Shown below are 11 crystals that contain rubidium with their transverse speed of sound and shear modulus. All values were calculated with PET-MAD-S 1.6+D3(BJ) using UPET 0.3.1.

| crystal | transverse speed of sound (km/s) | shear modulus (GPa) |
|---|---|---|
| RbYF4 (R-3m) | 2.60 | 27.99 |
| RbK5F6 (C2/m) | 2.66 | 20.31 |
| Rb4PdPtC4 (C2/m) | 1.93 | 16.86 |
| Rb2KF3 (C2/c) | 2.13 | 16.24 |
| CsRb4Ca2As3 (I4/mmm) | 2.00 | 14.40 |
| Cs3Rb2Ca2As3 (Imm2) | 1.82 | 12.98 |
| Rb2B2SeS5 (P2_1) | 1.86 | 10.73 |
| Rb4B4Se5S7 (P1) | 1.71 | 10.20 |
| CsRbSnCl6 (F-43m) | 1.58 | 8.67 |
| Rb8SeS3 (Pm-3m) | 1.56 | 7.43 |
| Rb8Se3S (Pm-3m) | 1.44 | 6.70 |

Of the crystals in the table, RbK5F6 has the highest transverse speed of sound at 2.66 km/s, and Rb8Se3S has the lowest, at 1.44 km/s. On the whole, the shear modulus and the transverse speed of sound rise together: where the shear modulus is higher, the transverse speed of sound is mostly higher too. One counterexample is RbYF4, whose shear modulus of 27.99 GPa is higher than that of RbK5F6 (20.31 GPa), although its transverse speed of sound, 2.60 km/s, is lower than the 2.66 km/s of RbK5F6.